Below are the surface energy and mean nearest-neighbour distance of 10 films with (001) faces that contain palladium. Each value was computed with PET-OMat-S in UPET 0.3.1.

```
crystal,crystal structure,film,surface energy (J/m²),mean nearest-neighbour distance (Å)
Ni4Pd(001),C2/m,10.6 Å,2.45,2.46
Pd3Ir2(001),Immm,6.8 Å,1.64,2.69
Pd2Pt(001),I4/mmm,5.9 Å,1.59,2.76
Pd(001),fcc,5.9 Å,1.49,2.77
PdP2(001),C2/c,9.9 Å,1.39,2.23
NiPdSi2(001),P2_1/m,5.9 Å,1.39,2.29
NiPd2IrGe2(001),P-4m2,12.9 Å,1.08,2.50
PdSb2(001),Pa-3,6.5 Å,0.53,2.62
PdSbSe(001),P2_13,12.6 Å,0.38,2.63
PdSe2(001),Pa-3,6.3 Å,0.19,2.48
```

The table shows no clear relation between surface energy and mean nearest-neighbour distance.